Calculated band gap and lattice parameter a across crystals of space group Imma that contain oxygen

The table below lists band gap and lattice parameter a for 8 crystals of space group Imma that contain oxygen, all calculated with AM05 in SIESTA 5.4.2.

\begin{tabular}{lrr}
\hline
crystal & band gap (eV) & a (Å) \\
\hline
LaAlO3 & 3.64 & 5.3522 \\
MgZnSiO4 & 3.13 & 5.7163 \\
SrHfO3 & 3.92 & 5.7694 \\
BaPbO3 & 0.18 & 6.0845 \\
Mg2SnO4 & 2.40 & 6.1147 \\
MgZnSnO4 & 0.86 & 6.1194 \\
BaYO3 & 0.00 & 6.1241 \\
Ca3SiO & 0.00 & 6.6073 \\
\hline
\end{tabular}

The lattice parameter a runs from 5.3522 Å for LaAlO3 up to 6.6073 Å for Ca3SiO. There is a clear tendency in the table for a larger band gap to come with a smaller lattice parameter a. The tendency does not hold for SrHfO3 and LaAlO3. The band gap is 3.92 eV for SrHfO3 and 3.64 eV for LaAlO3, while the lattice parameter a is 5.7694 Å and 5.3522 Å respectively, so the lattice parameter a of SrHfO3 is larger.